The table below holds the electron affinity, ionisation energy and minimum direct gap of 7 single layers. All values were calculated with SCAN in VASP. All structures used here had previously been relaxed with PBEsol.

\begin{tabular}{lrrr}
\hline
crystal & electron affinity (eV) & ionisation energy (eV) & minimum direct gap (eV) \\
\hline
Hf2TiSnS8 & 5.690 & 6.6 & 1.174 \\
Hf4TiSnS12 & 5.855 & 6.6 & 0.767 \\
CdI2 & 3.695 & 6.6 & 3.097 \\
BN & 0.835 & 6.1 & 5.285 \\
BP & 4.148 & 5.3 & 1.138 \\
BAs & 4.094 & 5.1 & 0.991 \\
BSb & 4.167 & 4.6 & 0.426 \\
\hline
\end{tabular}

The minimum direct gap and the electron affinity tend to move in opposite directions across the table. An exception is Hf2TiSnS8: its minimum direct gap is larger than that of BAs (1.174 eV against 0.991 eV), yet its electron affinity is larger (5.690 eV against 4.094 eV).